## Calculated surface energy, mean nearest-neighbour distance and density of states near the Fermi level for films that contain platinum

Here you will find 14 films that contain platinum, each with its surface energy, mean nearest-neighbour distance and density of states near the Fermi level as calculated in VASP at the PBEsol level.

| crystal | crystal structure | film | surface energy (J/m²) | mean nearest-neighbour distance (Å) | DOS within 0.2 eV of the Fermi level (states/eV per atom) |
|---|---|---|---|---|---|
| PtRhO4(010) | Cmmm | 9.6 Å | 1.09 | 1.96 | 0.58 |
| Al2CdPt(10-10) | P-3m1 | 3.6 Å | 1.11 | 2.51 | 0.59 |
| LiLu2Pt(110) | Heusler | 9.6 Å | 1.17 | 2.88 | 0.86 |
| NiPtGe2(100) | Pmn2_1 | 5.4 Å | 1.50 | 2.37 | 0.55 |
| CdPt3(111) | Cu3Au type | 4.6 Å | 1.54 | 2.74 | 1.16 |
| Pd5PtGe3(010) | Amm2 | 5.8 Å | 1.56 | 2.47 | 0.32 |
| Pt2Si(100) | I4/mmm | 3.9 Å | 1.80 | 2.41 | 0.46 |
| Al2NiPt(100) | Pmn2_1 | 6.2 Å | 1.83 | 2.45 | 0.40 |
| Ni2Pd3PtSi3(010) | Amm2 | 10.6 Å | 2.13 | 2.33 | 0.32 |
| ZrPtSi2(010) | Pmc2_1 | 20.8 Å | 2.52 | 2.54 | 0.61 |
| VPt2(001) | Immm | 4.2 Å | 2.71 | 2.70 | 1.89 |
| Hf4CdPt(100) | C2/m | 22.6 Å | 2.71 | 2.87 | 0.96 |
| PtIr4(110) | I4/m | 12.9 Å | 3.34 | 2.64 | 1.14 |
| PtRu3(100) | Imm2 | 8.1 Å | 3.35 | 2.58 | 1.49 |

Of all the crystals listed, LiLu2Pt(110) comes out with the largest mean nearest-neighbour distance (2.88 Å), while PtRhO4(010) has the smallest (1.96 Å). The density of states near the Fermi level mostly rises along with the mean nearest-neighbour distance. It does not hold for Pd5PtGe3(010) and PtRhO4(010). Here the crystal with the larger mean nearest-neighbour distance, Pd5PtGe3(010) (2.47 Å against 1.96 Å), is also the one whose density of states near the Fermi level is lower (0.32 states/eV per atom against 0.58 states/eV per atom).